# Calculated values for crystals that contain aluminium: density of states near the Fermi level and formation energy

Here we turn to 12 crystals that contain aluminium. Their density of states near the Fermi level and formation energy, as listed in the table, come from calculations with PBEsol performed in SIESTA. Strictly speaking, the mean atomic mass is not an outcome of the calculations but a consequence of the composition given by the formula.

```
crystal,structure,DOS within 0.2 eV of the Fermi level (states/eV per atom),mean atomic mass (u),formation energy (eV/atom)
AlPd,CsCl type,0.31,66.70,-0.8818
AlCu2Ag,P-3m1,0.27,65.49,0.0083
Al5NiPt,R3m,0.40,55.53,-0.3250
Al3Ni2Cu,Pm,0.42,43.65,-0.2559
CrAlRu2,Heusler,0.80,70.28,-0.3118
Ti2AlN,P6_3/mmc,0.46,34.18,-1.4370
AlRhRu,I4mm,1.34,76.99,-0.3828
Zr4Al2CN,P-3m1,0.36,55.61,-1.0329
TiAl2Co,Pmn2_1,0.58,40.19,-0.4121
Ti4AlCdC2,P-6m2,0.52,44.36,-0.7100
Al2Ni2Cu3,R3m,0.49,51.71,-0.1118
Mn6AlBSb,P-6,0.98,54.35,-0.0173
```

The formation energy ranges from −1.4370 eV/atom for Ti2AlN to 0.0083 eV/atom for AlCu2Ag. In this set, knowing the mean atomic mass of a crystal says little about its formation energy. Of the crystals listed, 3 contain copper. Their mean formation energy is −0.1198 eV/atom, against −0.6123 eV/atom for the remainder. Between Al5NiPt and Zr4Al2CN, the mean atomic mass hardly differs (55.53 u compared with 55.61 u), while the formation energy differs markedly (−0.3250 eV/atom compared with −1.0329 eV/atom).